Table of minimum direct gaps for crystals of three elements

Below you find the minimum direct gaps of 13 crystals of three elements. None of these values were measured. They were calculated with rev-vdW-DF2 in CP2K 2026.2. The crystal structures were relaxed before these calculations. This was done with another method, PBEsol. The average atomic mass is given for reference. It follows from the formula of each crystal.

```
crystal            minimum direct gap (eV)  mean atomic mass (u)
B2PN (P-4m2)                         0.511                    17
ZnCd2Se3 (P3m1)                      0.570                    88
Zn3Te2Se (I-4m2)                     0.992                    88
MgZn2O3 (P3m1)                       1.234                    34
Bi2TeO6 (Cmce)                       1.273                    71
SiGe3O8 (R-3)                        1.569                    31
Si2GeN4 (Imma)                       1.940                    26
Al3InN4 (Pm)                         2.125                    31
ScNbO4 (P-4m2)                       2.133                    34
CuScO2 (P6_3/mmc)                    2.218                    35
TaNbO5 (Pm)                          2.499                    51
LaTaO4 (P2_1/c)                      3.649                    64
LiTaO3 (Cmcm)                        3.850                    47
```

The mean atomic mass and the minimum direct gap do not follow each other in any clear way. Knowing one does not tell you the other in this table. The table contains 3 crystals that contain tantalum. For these, the mean minimum direct gap comes to 3.333 eV. For all others it comes to 1.456 eV.